Here are 9 crystals of space group P-3m1 that contain oxygen. We calculated their mean nearest-neighbour distance and density with SevenNet-l3i5+D3(BJ), using SevenNet 0.13.0. Everything is calculated except the mean atomic mass. That one you read off the formula.

```
crystal  mean nearest-neighbour distance (Å)  density (g/cm³)  mean atomic mass (u)
Lu2O3                                  2.205            10.63                 79.59
Gd2O3                                  2.311             8.51                 72.50
Gd2SeO2                                2.444             7.95                 85.09
Zr2HfO6                                2.197             7.63                 50.77
La2O3                                  2.428             6.67                 65.16
CdH2O2                                 1.247             4.84                 29.28
Mg2SnO4                                1.990             4.53                 33.05
Mg2GeO4                                1.859             3.97                 26.46
Mg2SiO4                                1.776             3.18                 20.10
```

Which crystal has the largest mean nearest-neighbour distance? That's Gd2SeO2, at 2.444 Å. The smallest belongs to CdH2O2, at 1.247 Å. Now compare the mean atomic mass with the mean nearest-neighbour distance. A higher mean atomic mass mostly comes with a larger mean nearest-neighbour distance.

The trend isn't perfect. Compare Lu2O3 with La2O3. Mean atomic mass: 79.59 u and 65.16 u. Mean nearest-neighbour distance: 2.205 Å and 2.428 Å. So Lu2O3 has the higher mean atomic mass, but its mean nearest-neighbour distance is smaller. In the series Mg2SiO4 1.776 Å, Mg2GeO4 1.859 Å, Mg2SnO4 1.990 Å, only one element changes, going down the group. And the mean nearest-neighbour distance climbs every step of the way.